Table of band gaps for crystals that contain oxygen

For 11 crystals that contain oxygen, I computed the band gaps with VASP at the rSCAN level, and the results are collected in the following table. All structures had first been relaxed using LDA. The mean atomic mass in the table is not a result of the calculations but follows from the chemical formula.

```
crystal     structure  band gap (eV)  mean atomic mass (u)
CsYO2            P4mm           0.70                 63.45
BaSrZrSnO6      F-43m           5.35                 53.09
Si3GeO8            C2           5.62                 23.74
TiAlBi2O6        I4/m           0.00                 58.88
Al2CO           P-6m2           2.53                 20.49
Bi2SeO2        I4/mmm           0.97                105.79
ZrO2         fluorite           3.95                 41.07
FeHO2          Pmn2_1           0.00                 22.21
Si3SnO8            C2           4.26                 27.58
Al2SeO2        I4/mmm           0.00                 32.99
Mg2ZnO3         P-3m1           4.10                 27.00
```

I find no clear connection between the mean atomic mass and the band gap of these crystals. The 3 crystals that contain aluminium have a mean band gap of 0.84 eV, and the others one of 3.12 eV.